Calculated Fermi velocity and lattice parameter c of 10 crystals with the hcp structure are given below. Method: rSCAN. Program: VASP.

```
crystal  mean Fermi velocity (×10⁵ m/s)   c (Å)
Ti                                 2.93  4.6288
Zr                                 3.76  5.1425
Pt                                 4.07  4.7603
Ru                                 6.67  4.2546
Mg                                10.52  5.1561
Cu                                10.67  4.1748
Bi                                11.88  6.0178
Au                                13.95  4.8657
Ag                                14.19  4.7885
Al                                15.33  4.6429
```

For these crystals, Fermi velocity and lattice parameter c are not related in any evident way. The largest lattice parameter c belongs to Bi, at 6.0178 Å. The smallest belongs to Cu, at 4.1748 Å.